## Table of effective electron mass and effective hole mass: crystals that contain zinc

Calculated with PBE in VASP, the effective electron mass and effective hole mass of 18 crystals that contain zinc are collected in the table below.

| crystal | structure | electron mass (mₑ) | hole mass (mₑ) |
|---|---|---|---|
| KZn4PO3 | P-6m2 | 0.061 | 0.3 |
| Zn4Cd4Te7S | Cm | 0.065 | 0.2 |
| Zn2TeSe | R3m | 0.076 | 0.2 |
| Zn7HgSe7S | Pm | 0.080 | 0.2 |
| MgZnCd2Te4 | I-4 | 0.094 | 0.2 |
| MgZn6Se7 | R3m | 0.101 | 0.3 |
| Zn2TeS | P3m1 | 0.104 | 0.2 |
| MgZn3Se4 | P3m1 | 0.110 | 0.3 |
| MgZn2CdTeS3 | Pmm2 | 0.143 | 0.5 |
| MgZn5Se3S3 | P3m1 | 0.143 | 0.4 |
| CaZn2HgS4 | P3m1 | 0.164 | 0.4 |
| CaZn2As2 | P-3m1 | 0.182 | 0.1 |
| K2Zn3P2I2 | Ima2 | 0.254 | 0.9 |
| Zn2CdSnTe2Se2 | Cmm2 | 0.320 | 0.6 |
| MgHfZnSiO6 | R3 | 0.406 | 1.5 |
| Mg2Zn2H5F3 | Cm | 0.467 | 0.8 |
| Zn2SiGeP4 | I-4 | 0.479 | 0.3 |
| Zn5PbS6 | P3m1 | 0.972 | 0.6 |

The effective electron mass and the effective hole mass mostly rise together across the table. CaZn2As2 and KZn4PO3 run against this tendency: CaZn2As2 has the larger effective electron mass (0.182 mₑ against 0.061 mₑ), yet its effective hole mass is smaller, 0.1 mₑ against 0.3 mₑ. Zn2SiGeP4 is a further exception. Its effective electron mass is larger than that of MgZn2CdTeS3 (0.479 mₑ against 0.143 mₑ), yet its effective hole mass is smaller than that of MgZn2CdTeS3 (0.3 mₑ against 0.5 mₑ). At 0.972 mₑ, the effective electron mass of Zn5PbS6 is the largest in the set, and at 0.061 mₑ, that of KZn4PO3 is the smallest.